# Elastic constant C12, minimum optical phonon frequency, maximum zone-centre phonon frequency without LO shift and elastic constant C13 of crystals of space group R-3m

This memo reports elastic constant C12, minimum optical phonon frequency, maximum zone-centre phonon frequency without LO shift and elastic constant C13 for 12 crystals of space group R-3m. All values come from SevenNet-0 calculations in SevenNet.

| crystal | C12 (GPa) | min. optical phonon at Γ (cm⁻¹) | max. phonon at Γ, no LO shift (cm⁻¹) | C13 (GPa) |
|---|---|---|---|---|
| Hg2SeS | 49 | -133.57 | 159.5 | 41 |
| CuSbF4 | 86 | -131.33 | 373.4 | 60 |
| RePbF6 | 79 | -71.71 | 588.4 | 43 |
| CdPtF6 | 10 | -28.33 | 579.0 | 22 |
| Ni4PtSi10 | 143 | 25.72 | 358.2 | 138 |
| Co4NiSi10 | 143 | 35.17 | 389.1 | 136 |
| NaPd4Sb2 | 90 | 44.98 | 171.1 | 35 |
| Co3Cu | 176 | 45.16 | 211.1 | 104 |
| NaCrTe2 | 20 | 84.39 | 206.6 | 23 |
| V2CoRuSi2 | 162 | 109.97 | 321.1 | 170 |
| TiCo2RuSi4 | 157 | 123.69 | 390.1 | 142 |
| ScHfC2 | 130 | 173.05 | 749.3 | 142 |

The elastic constant C12 ranges from 10 GPa for CdPtF6 up to 176 GPa for Co3Cu. In general, where the elastic constant C13 is higher, the elastic constant C12 is higher too. One exception is ScHfC2 compared with Co3Cu. Its elastic constant C13 is higher (142 GPa against 104 GPa), while its elastic constant C12 is lower (130 GPa against 176 GPa). The mean elastic constant C12 is 160 GPa over the 4 crystals that contain cobalt and 76 GPa over the others. Read negative entries in this phonon table as imaginary frequencies. Where one appears, the structure does not hold as a stable form.